**Crystals that contain strontium: transverse speed of sound, heat capacity at 300 K and band gap**

For 9 crystals that contain strontium, the transverse speed of sound, heat capacity at 300 K and band gap were calculated with PBEsol using VASP, and the results are given below.

| crystal | transverse speed of sound (km/s) | isobaric heat capacity at 300 K (J/(K·mol of atoms)) | band gap (eV) |
|---|---|---|---|
| SrZn2P2 (P-3m1) | 3.09 | 23 | 0.701 |
| SrGa2H2 (P-3m1) | 3.05 | 17 | 0.000 |
| SrH2 (fluorite) | 2.89 | 14 | 0.489 |
| SrH2 (Pnma) | 2.74 | 14 | 2.857 |
| SrCaMg4Sb4 (C2/m) | 2.57 | 24 | 0.775 |
| SrSe (rock salt) | 2.51 | 25 | 2.024 |
| Sr4TeSe3 (Pm-3m) | 2.39 | 25 | 1.868 |
| BaSrCl4 (P4/mmm) | 1.99 | 25 | 5.029 |
| Sr2Pb (Pnma) | 1.53 | 25 | 0.000 |

At 3.09 km/s, the transverse speed of sound of SrZn2P2 is the highest in the table. The lowest is that of Sr2Pb, at 1.53 km/s. The transverse speed of sound and the heat capacity at 300 K tend to move in opposite directions: a higher transverse speed of sound usually goes with a lower heat capacity at 300 K. SrZn2P2 departs from this pattern relative to SrH2 (Pnma). Its transverse speed of sound is higher, 3.09 km/s against 2.74 km/s, while its heat capacity at 300 K is higher, 23 J/(K·mol of atoms) against 14 J/(K·mol of atoms). With PBEsol, calculated band gaps usually fall below measured values.